Calculations with PBE in Quantum ESPRESSO 7.5 gave band gap and formation energy for 6 crystals that contain oxygen, as tabulated below. The mean atomic mass needs no calculation. It is fixed by the formula.

```
crystal     structure  band gap (eV)  mean atomic mass (u)  formation energy (eV/atom)
Ba3TaPb2O9     P4/mmm           0.00                    77                       -2.16
LaInPdO4         I4mm           0.00                    61                       -1.69
Ba2SnO4          Pbam           1.97                    65                       -2.20
GaHO2           P2_13           2.37                    26                       -1.41
TaPO5          P4/nmm           3.89                    42                       -2.54
HfSO5            Pnma           4.27                    42                       -2.24
```

Mean atomic mass generally runs against band gap: crystals whose band gap is larger mostly have a lower mean atomic mass. Compare HfSO5 and GaHO2: HfSO5 has the larger band gap (4.27 eV, 2.37 eV), yet its mean atomic mass of 42 u is higher than that of GaHO2, 26 u.

With PBE, calculated band gaps tend to fall below measured values.